Films with (110) faces that contain arsenic: calculated minimum direct gap and ionisation energy

The table below lists the minimum direct gap and ionisation energy of 17 films with (110) faces that contain arsenic, calculated with HSE06 in VASP. Before these calculations, all structures were relaxed with PBEsol.

| crystal | crystal structure | film | minimum direct gap (eV) | ionisation energy (eV) |
|---|---|---|---|---|
| Ti2Rh2SbAs(110) | – | 8 Å, Sb at the surface | 0.433 | 4.4 |
| Ti2Rh2AsP(110) | – | 8 Å, P at the surface | 0.559 | 4.2 |
| B7As5N2(110) | – | 12 Å, N at the surface | 0.586 | 5.1 |
| TiRhAs(110) | – | 8 Å, As at the surface | 0.611 | 4.4 |
| Be5Sn5Sb6As4(110) | – | 11 Å, As at the surface | 0.789 | 5.0 |
| In3SbAs2(110) | – | 13 Å, Sb at the surface | 0.974 | 4.9 |
| In5Sb2As3(110) | – | 11 Å, Sb at the surface | 1.087 | 4.8 |
| Na2Mg2SbAs(110) | Pmma | 6.7 Å | 1.214 | 4.6 |
| CdSnAs2(110) | I-42d | 8.6 Å | 1.378 | 5.3 |
| MgGeAs2(110) | I-42d | 8.4 Å | 1.554 | 5.6 |
| Al2SbAs(110) | – | 8 Å, Sb at the surface | 1.625 | 5.2 |
| BAs(110) | – | 12 Å, As at the surface | 2.026 | 5.5 |
| InAs(110) | zinc blende | 4.3 Å | 2.262 | 5.5 |
| Ga2AsP(110) | – | 8 Å, As at the surface | 2.276 | 5.4 |
| Al2AsP(110) | – | 8 Å, P at the surface | 2.368 | 6.0 |
| GaAs(110) | zinc blende | 4.0 Å | 2.513 | 5.6 |
| AlAs(110) | zinc blende | 4.0 Å | 2.892 | 6.1 |

Of all entries, AlAs(110) shows the highest ionisation energy and Ti2Rh2AsP(110) the lowest, with values of 6.1 eV and 4.2 eV. A crystal with a larger minimum direct gap usually also has a higher ionisation energy, with some exceptions. The trend does not hold for Na2Mg2SbAs(110) and B7As5N2(110). Although the minimum direct gap of Na2Mg2SbAs(110) is larger, at 1.214 eV compared with 0.586 eV, its ionisation energy is lower: 4.6 eV against 5.1 eV. Of the crystals in the table, 3 contain titanium. Their mean ionisation energy is 4.3 eV, against 5.3 eV for the others.